Table of density of states near the Fermi level, maximum shift of a host atom and defect formation energy for hydrogen interstitials in crystals that contain oxygen

This table contains 6 hydrogen interstitials in crystals that contain oxygen. Their density of states near the Fermi level, maximum shift of a host atom and defect formation energy were computed with PBE in the unnamed code.

| crystal | crystal structure | defect | DOS within 0.4 eV of the Fermi level (states/eV per atom) | max. shift of a host atom (Å) | defect formation energy (eV) |
|---|---|---|---|---|---|
| Fe2O3 | R-3c | H interstitial, cell of 41 atoms | 0.7 | 0.20 | 0.856 |
| MnRu3O8 | C2/m | H interstitial, cell of 25 atoms | 0.6 | 0.27 | -0.303 |
| AgO | P4_2/mmc | H interstitial, cell of 33 atoms | 0.5 | 0.45 | -0.420 |
| BaSrNb2O6 | P4/mmm | H interstitial, cell of 31 atoms | 0.2 | 0.56 | 1.353 |
| Ba2VSbO6 | P4/mmm | H interstitial, cell of 31 atoms | 0.2 | 0.39 | 0.542 |
| In3Cu5O4 | P2 | H interstitial, cell of 25 atoms | 0.1 | 0.74 | -0.103 |

The highest density of states near the Fermi level in the table is found for the H interstitial in Fe2O3 (0.7 states/eV per atom), the lowest for the H interstitial in In3Cu5O4 (0.1 states/eV per atom). Crystals with a larger maximum shift of a host atom tend to have a lower density of states near the Fermi level. The tendency is not followed by the H interstitial in AgO and the H interstitial in Ba2VSbO6. Although the maximum shift of a host atom of the H interstitial in AgO is larger (0.45 Å against 0.39 Å), its density of states near the Fermi level is higher than that of the H interstitial in Ba2VSbO6 (0.5 states/eV per atom against 0.2 states/eV per atom).